This table shows the elastic constant C12 and Debye temperature of 12 crystals that contain zinc. None of the values is measured: all were calculated in SevenNet with SevenNet-0.

```
crystal,structure,C12 (GPa),elastic Debye temperature (K)
CaZnFe4O8,R3m,105.06,495.5
YZnGaO4,R3m,112.67,443.0
ZnIn4CdO8,F-43m,110.25,355.1
Zn3CdO4,P-43m,111.07,331.1
ZnCd4O5,R-3m,125.43,316.4
ZnCuO2,P-4m2,98.58,297.2
MgZnIn4N4F4,F-43m,71.87,291.4
Zn2SeS,P-4m2,34.16,281.8
RbZn2BBr2O3,R32,30.75,209.4
ZnTe,wurtzite,35.10,182.4
ZnCd4Te4Se,R3m,27.97,142.6
ZnCd2HgTe4,P3m1,30.33,135.0
```

- Among the crystals in the table, CaZnFe4O8 has the highest Debye temperature (495.5 K), and ZnCd2HgTe4 has the lowest Debye temperature (135.0 K).
- Crystals with a higher Debye temperature tend to have a higher elastic constant C12 as well.
- CaZnFe4O8 and ZnCd4O5 are one example that goes against this tendency. CaZnFe4O8 has the higher Debye temperature (495.5 K against 316.4 K), but its elastic constant C12 is lower: 105.06 GPa against 125.43 GPa.
- If we take the 3 crystals that contain tellurium, their mean Debye temperature is 153.3 K. For the remaining crystals it is 335.7 K.

Not every crystal in this list has necessarily been made, and calculations like these cannot show whether it can be. Some exist only on paper.